**Results for crystals that contain cadmium: elastic constant C33 and Young's modulus**

We computed elastic constant C33 and Young's modulus with vdW-DF-cx in SIESTA for 9 crystals that contain cadmium, and the table gives the results.

| crystal | C33 (GPa) | Young's modulus (GPa) |
|---|---|---|
| CdZnS2 (P3m1) | 123.66 | 59.08 |
| MgCdSe2 (R-3m) | 112.18 | 97.07 |
| CdS (P6_3mc) | 98.72 | 43.40 |
| AlCdSbSe (R3m) | 94.62 | 55.54 |
| In2CdSiAs4 (I-42m) | 74.27 | 68.16 |
| RbCdSb (P4/nmm) | 35.13 | 34.03 |
| In2CdTe4 (I-4) | 34.56 | 33.51 |
| CsCdSb (P4/nmm) | 32.81 | 28.60 |
| Cd2I3Cl (R-3m) | 21.08 | 24.23 |

As a rule, crystals with a higher Young's modulus here also have a higher elastic constant C33, though not every pair follows it. Look at In2CdSiAs4 and CdS to see that the rule is not strict: In2CdSiAs4 has a higher Young's modulus (68.16 GPa against 43.40 GPa), but a lower elastic constant C33 (74.27 GPa against 98.72 GPa). The elastic constant C33 runs from 21.08 GPa for Cd2I3Cl up to 123.66 GPa for CdZnS2.